Crystals of three elements: density and volume per atom

I calculated the density and volume per atom of 19 crystals of three elements with PBE, using VASP, and collected the results in the table below.

```
crystal	structure	density (g/cm³)	volume per atom (Å³)
Al3InN4	Cmmm	5.42	9.64
AlGa2N3	P1	5.07	11.37
RuReP4	F-43m	8.40	13.55
ZrTa2C2	P-3m1	11.54	13.73
SrHf2O5	Amm2	7.84	13.89
Li3TeH	Pm-3m	3.38	14.68
Mn2Al2Cu	P4mm	4.86	15.55
CaPb2F6	C2/m	6.30	16.64
Mg3ZnC	I4mm	2.83	17.62
AlMo3H	Pm-3m	5.49	19.11
RuSiGe3	P4mm	5.79	19.91
MgCdSe2	R-3m	5.47	22.35
Zn4Se3S	C2	4.84	22.75
In2SiS5	Cmcm	3.70	23.47
MgCd3Se4	Pm-3m	5.89	23.88
Ag2IBr	P4/mmm	6.46	27.15
ScIn2Se2	P-6m2	5.27	27.26
ZnPb2N2	Pmmn	6.09	27.67
CaCr3Bi	Pm-3m	4.45	30.21
```

The density and the volume per atom do not follow each other in any clear way here. I compute density as the mean atomic mass over the volume per atom. For a mass in u and a volume in Å³, the factor 1.6605 converts the result to g/cm³. Al3InN4 and AlMo3H have nearly the same density (5.42 g/cm³ and 5.49 g/cm³), but clearly different volume per atom: 9.64 Å³ against 19.11 Å³.